This table holds 8 point defects in crystals that contain carbon. Each row gives the outward shift of the neighbours and maximum shift of a host atom, calculated with PBEsol in VASP 6.6.1.

\begin{tabular}{lrrrr}
\hline
crystal & crystal structure & defect & mean outward shift of neighbours (Å) & max. shift of a host atom (Å) \\
\hline
TaSiC2 & P6\_3mc & Si-on-C antisite (4-fold site), cell of 32 atoms & 0.316 & 0.7 \\
Si6GeC5 & Pmm2 & Ge-on-C antisite (site 3 of 3), cell of 48 atoms & 0.296 & 0.3 \\
Al3InC3 & P-6m2 & C vacancy (4-fold site), cell of 27 atoms & 0.140 & 0.3 \\
Cs2PtC2 & P-3m1 & Cs vacancy, cell of 29 atoms & 0.133 & 0.4 \\
CrMoC2 & P-3m1 & Mo-on-Cr antisite, cell of 36 atoms & 0.057 & 0.1 \\
HfTaC2 & P4/mmm & Hf-on-Ta antisite, cell of 32 atoms & 0.029 & 0.0 \\
Nb3C2I & P-3m1 & I-on-Nb antisite (6-fold site), cell of 24 atoms & 0.004 & 0.1 \\
WSiC2 & P3m1 & C-on-Si antisite (site 2 of 2), cell of 32 atoms & -0.220 & 0.2 \\
\hline
\end{tabular}

As a rule, a larger outward shift of the neighbours comes with a larger maximum shift of a host atom. The rule is a tendency, not a law. An exception is the Hf-on-Ta antisite in HfTaC2 against the C-on-Si antisite in WSiC2. Its outward shift of the neighbours is larger (0.029 Å against -0.220 Å), yet its maximum shift of a host atom is smaller (0.0 Å against 0.2 Å). At the top of the outward shift of the neighbours scale stands the Si-on-C antisite in TaSiC2, with 0.316 Å. At the bottom stands the C-on-Si antisite in WSiC2, with -0.220 Å.